The lattice parameter a and formation energy of crystals of space group Pmm2 as calculated

For 7 crystals of space group Pmm2, the following table gives the lattice parameter a and formation energy. These values come from calculations with rVV10, carried out in VASP 6.6.1.

| crystal | a (Å) | formation energy (eV/atom) |
|---|---|---|
| Ta2NbVN4 | 2.9415 | -1.1576 |
| SrPbPCl | 4.2256 | -0.9516 |
| SrPbPBr | 4.2492 | -0.8566 |
| Nb2WMoSe6S2 | 3.4069 | -0.7499 |
| SrPbPI | 4.3127 | -0.7255 |
| NbWSe3S | 3.4051 | -0.7181 |
| GaNiS2Br2 | 3.5162 | -0.6217 |

No clear trend emerges when the lattice parameter a is set against the formation energy for the crystals listed here. Of all the crystals in the table, SrPbPI has the largest lattice parameter a, at 4.3127 Å, whereas Ta2NbVN4 has the smallest lattice parameter a, at 2.9415 Å.